**Crystals that contain sulfur: shear modulus, Debye temperature and mean nearest-neighbour distance**

The table that follows gathers 13 crystals that contain sulfur together with their shear modulus, Debye temperature and mean nearest-neighbour distance. The values are not measured but calculated, with PBEsol as implemented in VASP.

| crystal | structure | shear modulus (GPa) | elastic Debye temperature (K) | mean nearest-neighbour distance (Å) |
|---|---|---|---|---|
| Zr3HfSi4S4 | I4mm | 93 | 516.94 | 2.58 |
| Be5SeS4 | I-4m2 | 63 | 633.59 | 2.11 |
| Ca4SO3 | Pm-3m | 63 | 588.56 | 2.53 |
| HfSO | P2_13 | 62 | 367.03 | 2.22 |
| MgPbS2 | Pmmn | 33 | 285.71 | 2.66 |
| Na2In2Se3S | Cm | 26 | 268.84 | 2.76 |
| MgZn2CdS4 | I-42m | 24 | 301.77 | 2.37 |
| Zn2Cd2Se3S | Pm | 21 | 227.28 | 2.44 |
| Cd6SeS5 | P3m1 | 17 | 212.31 | 2.54 |
| Mg3Hg2S5 | I-4m2 | 17 | 228.35 | 2.48 |
| Cd2Hg2SeS3 | P3m1 | 16 | 178.11 | 2.55 |
| MgCd2Te2S | I-4m2 | 14 | 178.91 | 2.67 |
| Au2S | Pn-3m | 3 | 69.82 | 2.27 |

I can see no clear relation between Debye temperature and mean nearest-neighbour distance in this table.